The change in volume per atom and distance to the site's neighbours of 8 point defects in crystals that contain gallium were calculated with PBE, using Quantum ESPRESSO 7.5, and are given in the table.

| crystal | crystal structure | defect | change in volume (%) | mean distance to neighbours (Å) |
|---|---|---|---|---|
| GaIn4Te5 | R-3m | 6.67% Br | 0.67 | 3.2423 |
| GaIn5P6 | P3m1 | 20% Sn | 2.23 | 2.5740 |
| Ga3SbP2 | P3m1 | 16.7% Cd | 2.93 | 2.5591 |
| GaIn3As2P2 | P-4m2 | Ge-doped, cell of 32 atoms | 0.87 | 2.5559 |
| AlGaIn2P4 | P3m1 | Ge-doped, cell of 32 atoms | 0.53 | 2.4730 |
| AlGa2In3N6 | P3m1 | O-doped, cell of 48 atoms | 0.36 | 2.1404 |
| Al2GaInO6 | R3 | Mg-doped, cell of 40 atoms | -1.13 | 2.1359 |
| GaCuO2 | P6_3/mmc | Mn-doped, cell of 32 atoms | 0.59 | 1.9034 |

Crystals with a larger change in volume per atom mostly have a larger distance to the site's neighbours, with some exceptions. One exception: the change in volume per atom of Ga3SbP2 with 16.7% Cd is larger than that of GaIn4Te5 with 6.67% Br, 2.93 % against 0.67 %, yet its distance to the site's neighbours, 2.5591 Å, is smaller than 3.2423 Å. Likewise, Mn-doped GaCuO2 has a larger change in volume per atom than O-doped AlGa2In3N6 (0.59 % vs. 0.36 %) but a smaller distance to the site's neighbours (1.9034 Å vs. 2.1404 Å).